Table: density of states near the Fermi level and work function of films with (001) faces

The table below lists the density of states near the Fermi level and work function of 12 films with (001) faces, all calculated with PW91 in Quantum ESPRESSO 7.5. Geometry: relaxed with PBE prior to the calculations recorded here.

```
crystal         crystal structure                     film  DOS within 0.2 eV of the Fermi level (states/eV per atom)  work function (eV)
ZrNbC2(001)                     –   9 Å, Zr at the surface                                                       0.28               3.391
LuTiN2(001)                     –  10 Å, Ti at the surface                                                       0.33               3.440
GaAu(001)                       –  13 Å, Ga at the surface                                                       0.33               4.319
Au3Sn8Bi4(001)                  –  10 Å, Bi at the surface                                                       0.38               3.938
Na(001)                     Pm-3n                    7.5 Å                                                       0.43               2.575
HfN(001)                rock salt                    9.1 Å                                                       0.44               2.302
AuSn4(001)                      –  10 Å, Sn at the surface                                                       0.46               4.335
Cu2Pd(001)                      –  11 Å, Pd at the surface                                                       0.52               5.187
TiCu2W(001)                     –   12 Å, W at the surface                                                       0.92               4.990
TiCu(001)                       –  12 Å, Ti at the surface                                                       1.15               4.153
HfTiMo2(001)                    –  10 Å, Hf at the surface                                                       1.18               3.368
TiMo(001)                       –  10 Å, Ti at the surface                                                       1.35               3.469
```

The highest density of states near the Fermi level in the table was found for TiMo(001), at 1.35 states/eV per atom. The lowest density of states near the Fermi level was that of ZrNbC2(001), at 0.28 states/eV per atom. The density of states near the Fermi level and the work function did not follow each other in any clear way here. Averaged over the 5 crystals that contain titanium, the density of states near the Fermi level was 0.99 states/eV per atom, against 0.41 states/eV per atom for the rest.